The following table reports calculated values of the maximum atomic spin moment and maximum gap near the Fermi level for 11 fluorine vacancies, obtained at the PBE level in CP2K. The geometries entering these calculations stem from an earlier relaxation with PBEsol.

\begin{tabular}{lrrrr}
\hline
crystal & crystal structure & defect & max. spin moment of an atom (μB) & max. gap near the Fermi level (eV) \\
\hline
Li2MnF4 & Cmmm & F vacancy (4-fold site), cell of 27 atoms & 4.917 & 1.027 \\
Mg3FeF8 & Cmmm & F vacancy (site 1 of 3), cell of 23 atoms & 3.827 & 1.136 \\
VF2 & rutile & F vacancy, +0.5\% biaxial strain in the (001) plane, cell of 23 atoms & 3.405 & 0.386 \\
Mg3NiF8 & P2/m & F vacancy (site 3 of 4), cell of 23 atoms & 1.380 & 0.852 \\
Cs2HfF6 & P-3m1 & F vacancy, cell of 26 atoms & 0.892 & 5.751 \\
Rb4TiPtF12 & P-3m1 & F vacancy (5-fold site), cell of 35 atoms & 0.712 & 1.103 \\
RbKAlAgF6 & F-43m & F vacancy, cell of 39 atoms & 0.678 & 1.847 \\
Tl2SiF6 & Fm-3m & F vacancy, cell of 35 atoms & 0.530 & 3.548 \\
CaF2 & Pnma & F vacancy (3-fold site), cell of 23 atoms & 0.305 & 5.448 \\
Pb2BrClF2 & P4mm & F vacancy, cell of 23 atoms & 0.287 & 2.104 \\
BaBrF & P4/nmm & F vacancy, cell of 23 atoms & 0.284 & 3.665 \\
\hline
\end{tabular}

The F vacancy in VF2 has the smallest maximum gap near the Fermi level in the table, 0.386 eV, whereas that of the F vacancy in Cs2HfF6, 5.751 eV, is the largest. In most of these crystals a larger maximum atomic spin moment is matched by a smaller maximum gap near the Fermi level, although this holds as a tendency rather than a rule. One pair that goes against it is the F vacancy in Cs2HfF6 and the F vacancy in Pb2BrClF2. Although the F vacancy in Cs2HfF6 has the larger maximum atomic spin moment, 0.892 μB compared with 0.287 μB, its maximum gap near the Fermi level of 5.751 eV is larger than the 2.104 eV of the F vacancy in Pb2BrClF2.